Here we have 13 point defects in crystals that contain sulfur. For each one, the gap between filled and empty levels and maximum atomic spin moment were calculated with LDA in SIESTA 5.4.2. The structures were relaxed beforehand. That was done with r2SCAN.

```
crystal    crystal structure                        defect  gap between filled and empty levels (eV)  max. spin moment of an atom (μB)
PbS                rock salt    Mn-doped, cell of 32 atoms                                     0.320                               4.5
ZnS                 wurtzite    Ir-doped, cell of 36 atoms                                     0.337                               1.7
SrAlGaS4              P4/nbm    Sn-doped, cell of 28 atoms                                     0.091                               0.2
CdS                 wurtzite    Ni-doped, cell of 36 atoms                                     0.000                               1.2
Cu2ZnSnS4              I-42m    Cr-doped, cell of 40 atoms                                     0.000                               3.5
LiHS                  Pmc2_1     P-doped, cell of 24 atoms                                     0.440                               0.6
CdCu2SnS4              I-42m  Cd vacancy, cell of 31 atoms                                     0.000                               0.0
CuCSN                    R3m    Mn-doped, cell of 32 atoms                                     0.000                               3.5
CrCuS2                   R3m  Cu vacancy, cell of 27 atoms                                     0.000                               2.8
SrS                rock salt     P-doped, cell of 54 atoms                                     0.000                               0.6
Na2SO4                  Fddd     N-doped, cell of 28 atoms                                     0.344                               0.7
Na4SeSO8                F222     F-doped, cell of 28 atoms                                     0.465                               0.2
Zn2CdS3                I-4m2    As-doped, cell of 30 atoms                                     0.061                               0.4
```

Sorting by maximum atomic spin moment does not sort the gap between filled and empty levels. The two look unrelated in this set of crystals. Mn-doped PbS has the largest maximum atomic spin moment here, 4.5 μB. The Cd vacancy in CdCu2SnS4 has the smallest, 0.0 μB.